**Distance to the site's neighbours, substitution energy and maximum atomic spin moment across point defects in crystals that contain cobalt**

The rows hold 7 point defects in crystals that contain cobalt. Their distance to the site's neighbours, substitution energy and maximum atomic spin moment are calculated values, obtained with PBE in VASP 6.6.1.

```
crystal    crystal structure                                                               defect  mean distance to neighbours (Å)  substitution energy (eV)  max. spin moment of an atom (μB)
TaNbCo4                F-43m                                           Al-doped, cell of 24 atoms                            2.397                     −0.81                               0.0
Fe3Co2Ni               P-3m1                                           Li-doped, cell of 36 atoms                            2.463                      0.35                               2.8
V2CoNiSi2              P-4m2                                           Ta-doped, cell of 24 atoms                            2.627                     −0.02                               0.6
Co3W                P6_3/mmc                                           Mo-doped, cell of 24 atoms                            2.547                      0.10                               0.4
AlCo                  P4/mmm  Fe-doped, −0.5% biaxial strain in the (001) plane, cell of 32 atoms                            2.454                      1.38                               2.8
Al2CoMo               P4/mmm                                           Rh-doped, cell of 32 atoms                            2.805                     −1.30                               0.5
CoMoGe                 P-62m                                           As-doped, cell of 27 atoms                            2.536                     −0.16                               0.8
```

Crystals with a higher substitution energy tend to have a larger maximum atomic spin moment. Mo-doped Co3W and As-doped CoMoGe go against this. Mo-doped Co3W has the higher substitution energy (0.10 eV against −0.16 eV) but the smaller maximum atomic spin moment (0.4 μB against 0.8 μB).

These defect energies assume no charge and exchange of atoms with the pure elements.